The table below lists the transverse speed of sound, longitudinal speed of sound and Poisson's ratio of 6 crystals that contain gallium, as calculated with PBE+D3(BJ)-ATM in the unnamed code.

| crystal | structure | transverse speed of sound (km/s) | longitudinal speed of sound (km/s) | Poisson's ratio |
|---|---|---|---|---|
| AlGaIn2Se6 | P-6m2 | 1.881 | 4.0 | 0.36 |
| AlGaIn2S6 | P-6m2 | 2.685 | 5.4 | 0.34 |
| Ga2In2AsP3 | Cmm2 | 2.819 | 5.0 | 0.27 |
| AlGaIn2AsP3 | Cm | 2.910 | 5.3 | 0.28 |
| AlGaIn2O6 | P-6m2 | 3.635 | 6.9 | 0.31 |
| Sc3GaN4 | P4/mmm | 5.481 | 9.0 | 0.21 |

In general, crystals with a higher transverse speed of sound have a lower Poisson's ratio, although the relation is not strict. The tendency is not followed by AlGaIn2O6 and Ga2In2AsP3. Here AlGaIn2O6 has the higher transverse speed of sound, 3.635 km/s compared with 2.819 km/s, while its Poisson's ratio of 0.31 is higher than the value of 0.27 for Ga2In2AsP3. The Poisson's ratio ranges from 0.21 for Sc3GaN4 to 0.36 for AlGaIn2Se6. Going down the group for the one changing element, the Poisson's ratio increases consistently: AlGaIn2O6 0.31, AlGaIn2S6 0.34, AlGaIn2Se6 0.36.